**Data on crystals of three elements: mean nearest-neighbour distance, density and maximum zone-centre phonon frequency without LO shift**

Calculated with PET-OMat-S in UPET 0.3.1, the mean nearest-neighbour distance, density and maximum zone-centre phonon frequency without LO shift of 11 crystals of three elements are set out below.

```
crystal  structure  mean nearest-neighbour distance (Å)  density (g/cm³)  max. phonon at Γ, no LO shift (cm⁻¹)
Sc3MoN       Pm-3m                                2.381             4.78                                   435
CsLaAs        Imm2                                3.149             5.19                                   160
PdRuSi        Amm2                                2.389             9.20                                   402
Sr3ReH7   P6_3/mmc                                2.043             4.41                                  1656
NbSiC2      P6_3mc                                1.970             4.81                                   708
ZrIrSi2     Pmn2_1                                2.566             9.08                                   369
CdCo2O3       P3m1                                2.015             5.61                                   549
Ru6GeAs       R-3m                                2.513            10.92                                   293
FeCoPt2      F-43m                                2.639            14.82                                   176
TaSbO5          Pm                                1.937             6.43                                   857
Sc2BN3        C2/m                                1.772             3.72                                  1208
```

The highest maximum zone-centre phonon frequency without LO shift in the table belongs to Sr3ReH7, at 1656 cm⁻¹, and the lowest to CsLaAs, at 160 cm⁻¹. The maximum zone-centre phonon frequencies without LO shift and mean nearest-neighbour distances broadly run in opposite directions: crystals with a higher maximum zone-centre phonon frequency without LO shift mostly show a smaller mean nearest-neighbour distance. One departure from the tendency involves Sr3ReH7 and NbSiC2. Although Sr3ReH7 has the higher maximum zone-centre phonon frequency without LO shift of the two, at 1656 cm⁻¹ against 708 cm⁻¹, its mean nearest-neighbour distance of 2.043 Å is larger than the 1.970 Å of NbSiC2.